**Results for crystals that contain silver: maximum zone-centre phonon frequency without LO shift and mean nearest-neighbour distance**

PBEsol calculations in VASP give the maximum zone-centre phonon frequency without LO shift and mean nearest-neighbour distance shown below for 7 crystals that contain silver.

```
crystal  structure  max. phonon at Γ, no LO shift (cm⁻¹)  mean nearest-neighbour distance (Å)
Nb2Ag         Fmmm                                   199                                 2.74
AgCSN       P6_3mc                                  2206                                 1.53
NaAgO       P4/nmm                                   378                                 2.36
LiAgSb2     P4/nmm                                   226                                 2.93
SrMgAgN      F-43m                                   186                                 2.89
NaAgSe      P4/nmm                                   170                                 2.83
Ag3PO4       P-43n                                   943                                 1.86
```

Values of maximum zone-centre phonon frequency without LO shift run from 170 cm⁻¹ (NaAgSe) up to 2206 cm⁻¹ (AgCSN). Where the mean nearest-neighbour distance is larger, the maximum zone-centre phonon frequency without LO shift is usually lower. This does not hold for LiAgSb2 and NaAgSe. Although LiAgSb2 has the larger mean nearest-neighbour distance (2.93 Å against 2.83 Å), its maximum zone-centre phonon frequency without LO shift of 226 cm⁻¹ is higher than the 170 cm⁻¹ of NaAgSe.